Here you will find calculated values of the shear modulus and band gap for 9 crystals of space group Cmc2_1. The calculations were done with r2SCAN in the unnamed code.

\begin{tabular}{lrr}
\hline
crystal & shear modulus (GPa) & band gap (eV) \\
\hline
Si2N2O & 102 & 5.61 \\
Al2GaN3 & 126 & 3.93 \\
Ge2N2O & 66 & 3.39 \\
Si2SnC3 & 156 & 2.83 \\
Ti2N2O & 31 & 2.44 \\
Sr2ZnAsP & 30 & 0.91 \\
Si2Ge3Sn & 53 & 0.49 \\
MoP2 & 136 & 0.00 \\
ZrHf2AlN & 104 & 0.00 \\
\hline
\end{tabular}

There is no clear connection between the band gap and the shear modulus among these crystals. If the table is split into the 3 crystals that contain oxygen and the rest, the mean band gap is 3.81 eV for the first group and 1.36 eV for the second.